### Table of crystals of space group P-4m2 that contain oxygen with band gaps

I computed band gaps for 11 crystals of space group P-4m2 that contain oxygen with PBEsol, using FLEUR. The results are in the table. Before computing the values, I relaxed the structures with LDA. Unlike the other columns, the mean atomic mass needs no calculation. The formula gives it.

```
crystal,mean atomic mass (u),band gap (eV)
LaNbO4,49,1.371
ScTaO4,48,2.550
MgZnO2,30,1.996
TaAlO4,45,3.111
YTaO4,56,2.352
ZnCuO2,40,0.000
LaTaO4,64,1.952
ZrHfO4,56,4.160
YNbO4,41,1.648
LuTaO4,70,1.975
LuNbO4,55,1.251
```

Of all entries, ZrHfO4 has the largest band gap (4.160 eV) and ZnCuO2 the smallest (0.000 eV). In this table the mean atomic mass does not follow the band gap in any clear way. Compare MgZnO2 and LuTaO4: band gap 1.996 eV and 1.975 eV, nearly equal. Mean atomic mass 30 u and 70 u, clearly apart. In the series ScTaO4 2.550 eV, YTaO4 2.352 eV, LaTaO4 1.952 eV, one element steps down its group, and the band gap falls at each step.